## Calculated maximum atomic spin moment and maximum gap near the Fermi level of point defects in crystals that contain fluorine

Calculated maximum atomic spin moment and maximum gap near the Fermi level are tabulated for 6 point defects in crystals that contain fluorine. Calculations were done with PW91 in SIESTA. The crystal structures had been relaxed with a different method, PBEsol, before these calculations.

```
crystal  crystal structure                                                              defect  max. spin moment of an atom (μB)  max. gap near the Fermi level (eV)
VF2               P4_2/mnm  O-doped, +0.5% biaxial strain in the (001) plane, cell of 24 atoms                               2.7                               0.447
Cs2PtF6              Fm-3m                                         F vacancy, cell of 35 atoms                               0.6                               1.112
KSrCO3F              P-6m2                                           N-doped, cell of 42 atoms                               0.8                               2.993
LiF               wurtzite                                           S-doped, cell of 36 atoms                               0.8                               4.766
SrCaF4              P4/mmm                                        Sr vacancy, cell of 47 atoms                               0.2                               7.067
CaF2                  Pnma                                        Ca vacancy, cell of 23 atoms                               0.3                               7.970
```

Where the maximum gap near the Fermi level is larger, the maximum atomic spin moment is usually smaller. Against this trend, the maximum atomic spin moment of S-doped LiF (0.8 μB) is larger than that of the F vacancy in Cs2PtF6 (0.6 μB), even though the maximum gap near the Fermi level of S-doped LiF (4.766 eV) is larger than that of the F vacancy in Cs2PtF6 (1.112 eV). Of all entries, O-doped VF2 has the largest maximum atomic spin moment (2.7 μB) and the Sr vacancy in SrCaF4 the smallest (0.2 μB).